## Computed Debye temperature, density and formation energy for crystals of space group P-3m1 that contain sulfur

The Debye temperature, density and formation energy of 15 crystals of space group P-3m1 that contain sulfur were calculated with PBEsol in GPAW, and the results are collected in the following table.

```
crystal,elastic Debye temperature (K),density (g/cm³),formation energy (eV/atom)
Pb3SeS2,222.7,7.999,-0.5451
CdPb2Te2S,179.5,7.951,-0.3835
ZnPb2Te2S,170.3,7.906,-0.3367
Pb6SeS5,226.3,7.885,-0.5508
SnPb2S3,247.2,7.007,-0.5218
NaIrS2,316.6,6.525,-0.7556
KIrS2,318.0,6.166,-0.7715
BaAg2S2,206.1,6.021,-0.8963
Sn3SeS2,275.4,5.655,-0.4537
Ge3Se2S,365.1,5.483,-0.2640
CaAg2S2,291.8,5.348,-0.8992
Ba2SnS3,253.8,4.619,-1.5287
Ba3As2S8,233.1,4.039,-1.1125
NaCrS2,435.8,3.301,-0.9637
BaLi2S2,340.1,3.210,-1.6223
```

The highest Debye temperature in the table belongs to NaCrS2 (435.8 K), the lowest Debye temperature to ZnPb2Te2S (170.3 K). Debye temperature and density are negatively correlated in this set: crystals whose Debye temperature is higher mostly have a lower density. One exception concerns KIrS2 and Ba3As2S8. The Debye temperature is higher for KIrS2 (318.0 K) than for Ba3As2S8 (233.1 K), whereas the density is higher for KIrS2 (6.166 g/cm³) than for Ba3As2S8 (4.039 g/cm³). SnPb2S3 and BaAg2S2 form another such case. With 247.2 K, SnPb2S3 has a higher Debye temperature than BaAg2S2 with 206.1 K, but its density is higher, at 7.007 g/cm³ against 6.021 g/cm³. Among the entries, 5 crystals contain lead. Their mean Debye temperature is 209.2 K, against 303.6 K for the rest of the table.